The table listed the surface energy and density of states near the Fermi level of 13 films with (100) faces that contain germanium, calculated with PBE in VASP 6.6.1.

| crystal | crystal structure | film | surface energy (J/m²) | DOS within 0.2 eV of the Fermi level (states/eV per atom) |
|---|---|---|---|---|
| CaBe2Ge2(100) | P4/nmm | 8.1 Å | 0.888 | 0.25 |
| ZrNiGe2(100) | Pmn2_1 | 3.9 Å | 1.147 | 0.62 |
| Ge2Sn3(100) | P4/mbm | 8.0 Å | 0.345 | 0.43 |
| Ti2Ni2SiGe(100) | Pmn2_1 | 3.7 Å | 1.957 | 0.91 |
| Ti2Si3Ge(100) | C2 | 4.2 Å | 1.450 | 0.64 |
| TiNiSiGe(100) | Pmn2_1 | 7.7 Å | 1.147 | 0.57 |
| Si2GeC(100) | Pmn2_1 | 11.7 Å | 0.412 | 0.10 |
| Zr2Si3Ge(100) | C2 | 4.5 Å | 1.327 | 0.59 |
| YNi2Ge2(100) | I4/mmm | 8.1 Å | 1.454 | 0.68 |
| NiRuGe2(100) | P2_1 | 4.8 Å | 1.318 | 0.45 |
| NiIrGe2(100) | Pmn2_1 | 5.4 Å | 1.505 | 0.50 |
| Hf3Ge2(100) | P4/mbm | 3.6 Å | 2.137 | 1.43 |
| CaYAgGe(100) | C2/m | 11.0 Å | 0.621 | 0.64 |

The table showed a tendency for crystals of higher surface energy to have a higher density of states near the Fermi level. An exception was NiIrGe2(100): its surface energy of 1.505 J/m² was higher than the 0.621 J/m² of CaYAgGe(100), yet its density of states near the Fermi level, 0.50 states/eV per atom, was lower than that of CaYAgGe(100), 0.64 states/eV per atom.